### Minimum direct gaps results for crystals that contain tin

The following minimum direct gaps values were obtained from VASP calculations with SCAN. The set comprised 16 crystals that contain tin. The geometries used were taken from prior relaxations with PBEsol. Unlike the other columns, the mean atomic mass came directly from the composition.

| crystal | mean atomic mass (u) | minimum direct gap (eV) |
|---|---|---|
| Si3SnO8 (C2/m) | 27.6 | 4.09 |
| Ca2TiSnO6 (P4/mmm) | 34.3 | 3.53 |
| SrSnO3 (P4/mbm) | 50.9 | 2.93 |
| ZrSnPb2O6 (P4/mmm) | 72.0 | 2.80 |
| ZrTi2SnO8 (Pmm2) | 36.1 | 2.79 |
| NaLaSn2O6 (I-42m) | 49.5 | 2.64 |
| BaSn2PbO6 (P4/mmm) | 67.8 | 2.62 |
| SrSnO2 (P2_1/m) | 59.6 | 2.19 |
| SrTi2SnO6 (P4/mmm) | 39.8 | 2.01 |
| Ti2SnPbO6 (Fm-3m) | 51.8 | 1.65 |
| Rb2SrSnIBr5 (Pmmm) | 90.4 | 1.40 |
| Sn4TeSe4S3 (P3m1) | 84.5 | 0.89 |
| Si3Sn (R3) | 50.7 | 0.85 |
| SiSn (P3m1) | 73.4 | 0.58 |
| BaSnCO (P3m1) | 71.0 | 0.55 |
| SiGe2Sn (P-4m2) | 73.0 | 0.21 |

A larger minimum direct gap mostly went together with a lower mean atomic mass. ZrSnPb2O6 and Si3Sn went against this trend. ZrSnPb2O6 had the larger minimum direct gap of the two (2.80 eV against 0.85 eV), yet its mean atomic mass was higher: 72.0 u against 50.7 u. The tendency also failed for Rb2SrSnIBr5 compared with BaSnCO. The minimum direct gap was larger for Rb2SrSnIBr5, at 1.40 eV against 0.55 eV for BaSnCO, and yet the mean atomic mass of Rb2SrSnIBr5, at 90.4 u, was higher than the 71.0 u of BaSnCO.